Films that contain cadmium: surface energy and mean nearest-neighbour distance

Listed are 11 films that contain cadmium with their surface energy and mean nearest-neighbour distance, as calculated with PET-OMat-S in UPET.

```
crystal,crystal structure,film,surface energy (J/m²),mean nearest-neighbour distance (Å)
Cd2SeS(11-20),R3m,8.4 Å,0.28,2.5476
Be3CdSeS3(11-20),R3m,9.0 Å,0.11,2.1653
ThCd2(11-20),P6/mmm,7.5 Å,0.86,3.0971
In3Cd(0001),P6_3/mmc,5.4 Å,0.31,3.3146
Zn4CdSe5(11-20),R3m,8.2 Å,0.26,2.4557
CdPb3S4(11-20),R-3m,6.1 Å,0.40,2.6370
MgCd(110),Pmma,5.5 Å,0.48,2.9595
CdTe(110),zinc blende,9.4 Å,0.19,2.8161
CdHgSeS(11-20),R3m,8.5 Å,0.19,2.5450
Li3Cd(110),Fm-3m,7.0 Å,0.57,2.7986
CdSe(11-20),NiAs type,6.1 Å,0.22,2.5768
```

Of the crystals listed, ThCd2(11-20) has the highest surface energy (0.86 J/m²) and Be3CdSeS3(11-20) the lowest surface energy (0.11 J/m²). Crystals with a higher surface energy mostly have a larger mean nearest-neighbour distance. An exception: the surface energy of Cd2SeS(11-20) is higher than that of CdTe(110) (0.28 J/m² against 0.19 J/m²), whereas its mean nearest-neighbour distance is smaller (2.5476 Å against 2.8161 Å). Averaged over the 5 crystals that contain selenium, the surface energy is 0.21 J/m². For the rest it is 0.47 J/m².